Below you find the distance to the site's neighbours, change in volume per atom and maximum atomic spin moment for 9 point defects in crystals that contain zinc. The numbers are calculated values. We used HSE06 in the unnamed plane-wave code.

\begin{tabular}{lrrrrr}
\hline
crystal & crystal structure & defect & mean distance to neighbours (Å) & change in volume (\%) & max. spin moment of an atom (μB) \\
\hline
ZnTe & wurtzite & Bi-doped, cell of 36 atoms & 3.0573 & 2.654 & 0.3 \\
Cu2ZnSnS4 & I-4 & Bi-doped, cell of 40 atoms & 2.5996 & 1.093 & 0.1 \\
ZnCu2GeS4 & I-42m & 3.12\% Cl & 2.5403 & 0.898 & 0.2 \\
ZnSe & wurtzite & Pt-doped, cell of 36 atoms & 2.5063 & 0.163 & 1.0 \\
ZnS & zinc blende & 25\% Co & 2.3325 & -0.565 & 2.6 \\
ZnO & wurtzite & Au-doped, cell of 36 atoms & 2.2196 & 1.563 & 0.4 \\
InGaZnO4 & R3m & Fe-doped, cell of 49 atoms & 1.9576 & 0.262 & 4.1 \\
ZnWO4 & P2/c & Ti-doped, cell of 24 atoms & 1.9545 & 0.750 & 0.8 \\
ZnCN2 & I-42d & Ga-doped, cell of 32 atoms & 1.7561 & 0.964 & 0.6 \\
\hline
\end{tabular}

The change in volume per atom spans a range from -0.565 % for ZnS with 25% Co to 2.654 % for Bi-doped ZnTe. Compare the change in volume per atom with the maximum atomic spin moment. On the whole, a larger change in volume per atom comes with a smaller maximum atomic spin moment. The tendency does not always hold. For Bi-doped ZnTe the change in volume per atom is 2.654 %, for Bi-doped Cu2ZnSnS4 it is 1.093 %. The maximum atomic spin moment of Bi-doped ZnTe is 0.3 μB, which is larger than the 0.1 μB of Bi-doped Cu2ZnSnS4.